# Films with (11-20) faces that contain arsenic and their surface energy and mean nearest-neighbour distance

The surface energy and mean nearest-neighbour distance of 9 films with (11-20) faces that contain arsenic follow. They were calculated with the chgnet package, using CHGNet 0.3.0.

\begin{tabular}{lrrrr}
\hline
crystal & crystal structure & film & surface energy (J/m²) & mean nearest-neighbour distance (Å) \\
\hline
AlGa2As3(11-20) & P3m1 & 6.0 Å & 0.34 & 2.45 \\
In2SbAs(11-20) & P3m1 & 8.9 Å & 0.13 & 2.68 \\
GaInSbAs(11-20) & P3m1 & 6.6 Å & 0.18 & 2.55 \\
Al3SbAs2(11-20) & P3m1 & 8.3 Å & 0.36 & 2.48 \\
NaSn2As2(11-20) & R-3m & 4.1 Å & 0.25 & 2.70 \\
SrZn2As2(11-20) & P-3m1 & 6.4 Å & 0.31 & 2.62 \\
Al5As3P2(11-20) & R3m & 8.0 Å & 0.46 & 2.38 \\
Ga3Sb2As(11-20) & P3m1 & 4.2 Å & 0.26 & 2.51 \\
CaCd2As2(11-20) & P-3m1 & 4.5 Å & 0.28 & 2.73 \\
\hline
\end{tabular}

Of all entries, Al5As3P2(11-20) has the highest surface energy: 0.46 J/m². At the other end is In2SbAs(11-20), with 0.13 J/m². The surface energy and the mean nearest-neighbour distance tend to move in opposite directions. A higher surface energy usually comes with a smaller mean nearest-neighbour distance. Compare CaCd2As2(11-20) and GaInSbAs(11-20). The surface energy of CaCd2As2(11-20) is higher: 0.28 J/m² against 0.18 J/m². But its mean nearest-neighbour distance is larger: 2.73 Å against 2.55 Å. The tendency also fails for SrZn2As2(11-20) compared with Ga3Sb2As(11-20). SrZn2As2(11-20) has the higher surface energy (0.31 J/m² against 0.26 J/m²). Its mean nearest-neighbour distance is nevertheless larger (2.62 Å against 2.51 Å). Split the table. The 3 crystals that contain aluminium average 0.39 J/m² in surface energy. The others average 0.24 J/m².